## Density and volume per atom for a set of crystals of space group Fm-3m

We calculated the density and volume per atom of 8 crystals of space group Fm-3m with PBE+D3(BJ). The calculations used Quantum ESPRESSO. The table gives the results. The mean atomic mass comes from the chemical formula, not from the calculations.

| crystal | density (g/cm³) | mean atomic mass (u) | volume per atom (Å³) |
|---|---|---|---|
| Rb3Bi | 4.4 | 116.3 | 44.231 |
| K3Bi | 3.6 | 81.6 | 37.866 |
| Cs2TeCl6 | 3.5 | 67.3 | 32.344 |
| KNaZn2F6 | 3.8 | 30.7 | 13.367 |
| Rb3Sb | 3.7 | 94.5 | 41.886 |
| Cs3Bi | 5.1 | 151.9 | 49.708 |
| Ba3Sb | 5.7 | 133.4 | 39.189 |
| Cs2TeBr6 | 4.4 | 97.0 | 36.609 |

The density ranges from 3.5 g/cm³ for Cs2TeCl6 to 5.7 g/cm³ for Ba3Sb. Mean atomic mass and density mostly rise together. A higher mean atomic mass usually comes with a higher density.

An exception is K3Bi. Its mean atomic mass of 81.6 u is higher than the 30.7 u of KNaZn2F6. Its density of 3.6 g/cm³ is lower than the 3.8 g/cm³ of KNaZn2F6. The volume per atom of K3Bi is 37.866 Å³, compared with 13.367 Å³ for KNaZn2F6. This outweighs the heavier atoms of K3Bi, so K3Bi is the less dense of the two. Along K3Bi 3.6 g/cm³, Rb3Bi 4.4 g/cm³, Cs3Bi 5.1 g/cm³, the density goes up at each step. The series differs in one element, which moves down its group.